**Table: minimum optical phonon frequency, density of states near the Fermi level, mean nearest-neighbour distance and density for crystals that contain tin**

Runs with PBEsol in GPAW give the minimum optical phonon frequency, density of states near the Fermi level, mean nearest-neighbour distance and density of 12 crystals that contain tin shown below.

```
crystal	min. optical phonon at Γ (cm⁻¹)	DOS within 0.2 eV of the Fermi level (states/eV per atom)	mean nearest-neighbour distance (Å)	density (g/cm³)
Si3Sn (R-3m)	-35.04	0.52	2.535	3.388
GeSnPb2 (P-4m2)	21.09	0.19	2.791	7.286
CdSnTe2 (P4/mmm)	30.49	0.24	3.059	7.044
BaSn5 (P6/mmm)	34.65	0.50	3.147	6.985
Cd2AuSn (F-43m)	43.32	0.50	3.022	10.563
CdSnP2 (P3m1)	44.04	0.17	2.501	4.825
CdSnPbTe3 (P3m1)	51.96	0.11	3.081	7.520
ZnAg2Sn (Heusler)	77.47	0.33	2.870	9.123
CuAuSn2 (P-3m1)	83.92	0.32	2.660	10.134
Ni2AuSn (Heusler)	136.09	0.52	2.647	12.589
Mg2Sn (antifluorite)	192.37	0.08	2.916	3.639
Li2Sn (antifluorite)	282.37	0.65	2.812	3.216
```

Of all entries, Si3Sn shows the lowest minimum optical phonon frequency, −35.04 cm⁻¹, and Li2Sn the highest minimum optical phonon frequency, 282.37 cm⁻¹. The minimum optical phonon frequency and the density show no clear relation here. The crystals Cd2AuSn and CdSnP2 have nearly the same minimum optical phonon frequency, 43.32 cm⁻¹ and 44.04 cm⁻¹, but clearly different densities, 10.563 g/cm³ and 4.825 g/cm³.

The table lists imaginary frequencies as negative numbers. Where one appears, the structure is not stable in this form.